Crystals that contain oxygen: maximum zone-centre phonon frequency without LO shift and band gap

I ran PBEsol calculations in VASP 6.6.1 for 8 crystals that contain oxygen, and the table collects the resulting maximum zone-centre phonon frequency without LO shift and band gap.

| crystal | max. phonon at Γ, no LO shift (cm⁻¹) | band gap (eV) |
|---|---|---|
| Ca3ZnO4 (Cmmm) | 512.8 | 3.0 |
| TaRuPb2O6 (P4/mmm) | 760.0 | 0.0 |
| ZrGe2SnO6 (R3m) | 774.0 | 2.2 |
| AlGaAu2O4 (R-3m) | 717.9 | 0.2 |
| TaPO4 (Cmmm) | 811.8 | 0.0 |
| HfGeO3 (cubic perovskite) | 647.7 | 1.5 |
| LuNbO4 (I4_1/amd) | 915.4 | 4.0 |
| Na3SbO4 (I-43m) | 680.8 | 2.1 |

For TaRuPb2O6 and ZrGe2SnO6, the maximum zone-centre phonon frequencies without LO shift of 760.0 cm⁻¹ and 774.0 cm⁻¹ are practically the same, while the band gaps of 0.0 eV and 2.2 eV differ clearly. There is no obvious pattern connecting the maximum zone-centre phonon frequency without LO shift with the band gap in this set.

With PBEsol, calculated band gaps usually come out smaller than the measured values.